**Electron affinity and minimum direct gap of films with (100) faces**

For 9 films with (100) faces, we calculated the electron affinity and minimum direct gap using PBE as implemented in CP2K, and the results are collected here. Before the calculations, the structures were relaxed using PBEsol.

| crystal | crystal structure | film | electron affinity (eV) | minimum direct gap (eV) |
|---|---|---|---|---|
| Si3GeC2(100) | Imm2 | 9.4 Å | 4.799 | 0.6 |
| PbO2(100) | Pbcn | 7.6 Å | 7.346 | 0.5 |
| GaInTe5(100) | I-4 | 15.9 Å | 3.943 | 1.0 |
| TiO2(100) | rutile | 9.2 Å | 5.309 | 2.4 |
| CaLi2GeO4(100) | I-42m | 12.8 Å | 3.404 | 3.6 |
| NbAlO4(100) | C2/m | 11.6 Å | 4.464 | 3.4 |
| SiGeN2O(100) | P2_1 | 4.8 Å | 4.253 | 2.9 |
| GeO2(100) | P4_2/mnm | 8.8 Å | 6.479 | 2.1 |
| TaAlO4(100) | C2/m | 11.6 Å | 3.689 | 4.1 |

At the two ends of the minimum direct gap range sit TaAlO4(100), with 4.1 eV, and PbO2(100), with 0.5 eV. As a general tendency, the electron affinity is smaller in crystals whose minimum direct gap is larger. An exception appears for TiO2(100) and GaInTe5(100), where TiO2(100) has the larger minimum direct gap (2.4 eV against 1.0 eV) but a larger electron affinity (5.309 eV against 3.943 eV).